## Volume per atom, density and band gap of selected crystals that contain lithium

The volume per atom, density and band gap of 10 crystals that contain lithium were determined by r2SCAN+D3(BJ) calculations in VASP and are presented below. Unlike the other columns, the mean atomic mass is determined by the formula alone and not by the calculations.

\begin{tabular}{lrrrr}
\hline
crystal & volume per atom (Å³) & density (g/cm³) & mean atomic mass (u) & band gap (eV) \\
\hline
LiAuSb (half-Heusler) & 21.11 & 8.54 & 108.6 & 0.000 \\
LiAuSb (P-43m) & 21.61 & 8.34 & 108.6 & 0.000 \\
LiAg2Sb (Heusler) & 18.43 & 7.76 & 86.1 & 0.000 \\
LiAg3Cl4 (Pm-3m) & 20.22 & 4.85 & 59.0 & 1.632 \\
LiGeBSe4 (I-4) & 22.08 & 4.37 & 58.0 & 2.142 \\
Li2TeO3 (Cmm2) & 14.19 & 3.69 & 31.6 & 2.801 \\
Li2MgCuF6 (P4/mmm) & 11.65 & 3.08 & 21.6 & 0.000 \\
LiCl (CsCl type) & 16.79 & 2.10 & 21.2 & 5.568 \\
Li2S (P6\_3/mmc) & 13.56 & 1.88 & 15.3 & 4.267 \\
LiC2N3 (Cmcm) & 10.82 & 1.87 & 12.2 & 4.321 \\
\hline
\end{tabular}

A higher mean atomic mass is, for the most part, accompanied by a larger volume per atom. One departure from the trend concerns LiAuSb (half-Heusler) and LiGeBSe4: the mean atomic mass of LiAuSb (half-Heusler) is higher (108.6 u versus 58.0 u), yet its volume per atom (21.11 Å³) is smaller than that of LiGeBSe4 (22.08 Å³).

The largest volume per atom in the table, 22.08 Å³, belongs to LiGeBSe4, and the smallest, 10.82 Å³, to LiC2N3. A similar mean atomic mass does not imply a similar volume per atom, as the case of Li2MgCuF6 (21.6 u, 11.65 Å³) and LiCl (21.2 u, 16.79 Å³) shows.